# Electron mean free path at 300 K and bulk modulus across a set of crystals of space group I4/mmm

The table below collects the electron mean free path at 300 K and bulk modulus of 10 crystals of space group I4/mmm, all of them calculated with r2SCAN in the unnamed plane-wave code.

```
crystal  electron mean free path at 300 K (nm)  bulk modulus (GPa)
MoSi2                                    42.53                 219
TaW2                                     25.30                 277
TaMo2                                    23.67                 253
WGe2                                     15.33                 191
TaNi3                                    14.63                 243
Al3Ag                                    11.90                  94
VSi2                                     10.78                 186
TiMo2                                     8.69                 203
In                                        7.23                  42
TaAs2                                     5.20                 153
```

The electron mean free path at 300 K and the bulk modulus tend to go together: where the electron mean free path at 300 K is longer, the bulk modulus is mostly higher as well. Compare MoSi2 and TaMo2. Although the electron mean free path at 300 K of MoSi2 is longer (42.53 nm against 23.67 nm), its bulk modulus (219 GPa) is lower than the 253 GPa of TaMo2. The bulk moduli range from 42 GPa for In up to 277 GPa for TaW2. The 4 crystals that contain tantalum have a mean bulk modulus of 232 GPa, whereas the others average 156 GPa.